Here we compare 6 crystals that contain oxygen. For each one the table gives the maximum zone-centre phonon frequency without LO shift and mean nearest-neighbour distance. The values come from vdW-DF2 calculations in SIESTA 5.4.2.

| crystal | structure | max. phonon at Γ, no LO shift (cm⁻¹) | mean nearest-neighbour distance (Å) |
|---|---|---|---|
| ZnSnO2 | P4mm | 471.6 | 2.1351 |
| AlInO3 | R3m | 602.5 | 1.9934 |
| ScAlO3 | R3m | 632.0 | 1.9588 |
| BaSrHfNbO6 | Pmmm | 702.9 | 2.2656 |
| Ti2GeO6 | C2 | 887.3 | 1.8190 |
| SiO2 | P6_222 | 1124.5 | 1.6430 |

Crystals with a higher maximum zone-centre phonon frequency without LO shift mostly have a smaller mean nearest-neighbour distance. An exception is BaSrHfNbO6 against AlInO3: BaSrHfNbO6 has the higher maximum zone-centre phonon frequency without LO shift of the two (702.9 cm⁻¹ against 602.5 cm⁻¹), yet its mean nearest-neighbour distance of 2.2656 Å is larger than that of AlInO3 (1.9934 Å). SiO2 shows the smallest mean nearest-neighbour distance, 1.6430 Å. BaSrHfNbO6 shows the largest, 2.2656 Å.